Density of states near the Fermi level and defect formation energy for a set of point defects in crystals that contain cobalt

The table below lists the density of states near the Fermi level and defect formation energy of 16 point defects in crystals that contain cobalt, calculated with LDA in VASP.

\begin{tabular}{lrrrr}
\hline
crystal & crystal structure & defect & DOS within 0.4 eV of the Fermi level (states/eV per atom) & defect formation energy (eV) \\
\hline
LaCo2Ge & R-3m & La vacancy, cell of 31 atoms & 1.05 & 4.2 \\
CoIrRu & P3m1 & Ir vacancy, cell of 26 atoms & 1.36 & 2.5 \\
TiNbCo4 & F-43m & Co vacancy, cell of 23 atoms & 1.41 & 2.3 \\
Al8Co3 & C2/m & Co vacancy (next to 11 Al and 1 Co), cell of 32 atoms & 0.45 & 2.1 \\
CoPdTe4 & P2/m & Te vacancy (next to 2 Co and 1 Pd), −1.6\% biaxial strain in the (001) plane, cell of 23 atoms & 0.51 & 2.0 \\
CoNiSi4 & R-3m & Ni-on-Si antisite (4-fold site), cell of 24 atoms & 0.36 & 1.0 \\
CoSi2 & fluorite & Si-on-Co antisite, cell of 24 atoms & 0.25 & 0.7 \\
Co3NiSi8 & Cmmm & H interstitial, cell of 25 atoms & 0.21 & 0.7 \\
AlCo2Pb2 & P-3m1 & Al interstitial, cell of 31 atoms & 0.82 & 0.3 \\
Co2NiGe2 & P3m1 & B interstitial, cell of 31 atoms & 0.79 & 0.3 \\
Fe3CoB2 & Fmm2 & Fe-on-Co antisite, +1.6\% biaxial strain in the (010) plane, cell of 24 atoms & 1.00 & -0.1 \\
CoPd2RuSi8 & P2/m & Co-on-Pd antisite (site 1 of 2), cell of 24 atoms & 0.33 & -0.5 \\
TiTaCo6 & P4/mmm & H interstitial, cell of 33 atoms & 1.10 & -0.8 \\
TiMnCo2 & Heusler & Ti-on-Mn antisite, cell of 32 atoms & 0.79 & -0.9 \\
Sr2FeCoO6 & Fm-3m & Fe-on-Co antisite, cell of 40 atoms & 0.37 & -1.4 \\
CoO & R-3m & Co vacancy, cell of 27 atoms & 0.89 & -2.5 \\
\hline
\end{tabular}

The highest density of states near the Fermi level in the table is found for the Co vacancy in TiNbCo4 (1.41 states/eV per atom), and the lowest density of states near the Fermi level for the H interstitial in Co3NiSi8 (0.21 states/eV per atom). No consistent tendency linking density of states near the Fermi level to defect formation energy can be made out from these data. Averaged over the 4 crystals that contain silicon, the density of states near the Fermi level comes to 0.29 states/eV per atom, while the other crystals give a mean of 0.88 states/eV per atom. All defects are taken as neutral, with energies given relative to the pure elements as the source and sink of atoms.